### Calculated Fermi velocity and mean nearest-neighbour distance for crystals that contain chromium

The table below lists Fermi velocity and mean nearest-neighbour distance for 14 crystals that contain chromium. These are calculated values, obtained with PBEsol using VASP. Unlike the other columns, the mean atomic mass does not depend on the calculations. It is given by the formula.

```
crystal,structure,mean Fermi velocity (×10⁵ m/s),mean atomic mass (u),mean nearest-neighbour distance (Å)
CrAgTe2,P-3m1,4.2,103.77,2.80
CrGeTeSe,R3m,6.7,82.80,2.72
ScCrMo2,P2/m,3.5,72.21,2.64
CrCdTeS,P3m1,3.5,81.02,2.63
Cr3Re,P4/mmm,3.5,85.55,2.51
CrSi2,fluorite,4.0,36.06,2.42
CrFe2Si,Heusler,1.1,47.94,2.39
TaCrC2,P4/mmm,3.1,64.24,2.15
HfCrN2,P-3m1,3.5,64.62,2.14
ZrCrN2,P-3m1,3.0,42.81,2.14
SrCrO2,P4/mmm,2.2,42.90,2.11
CrWN2,P-6m2,3.4,65.96,2.09
CrN,NiAs type,3.6,33.00,2.00
Cr2C,CdI2 type,3.8,38.67,1.94
```

Of all the entries, CrAgTe2 comes out with the largest mean nearest-neighbour distance (2.80 Å) and Cr2C with the smallest (1.94 Å). In most cases, a crystal whose mean atomic mass is higher also has a mean nearest-neighbour distance that is larger. CrWN2 goes against this. Its mean atomic mass is higher than that of CrSi2 (65.96 u against 36.06 u), yet its mean nearest-neighbour distance is smaller (2.09 Å against 2.42 Å).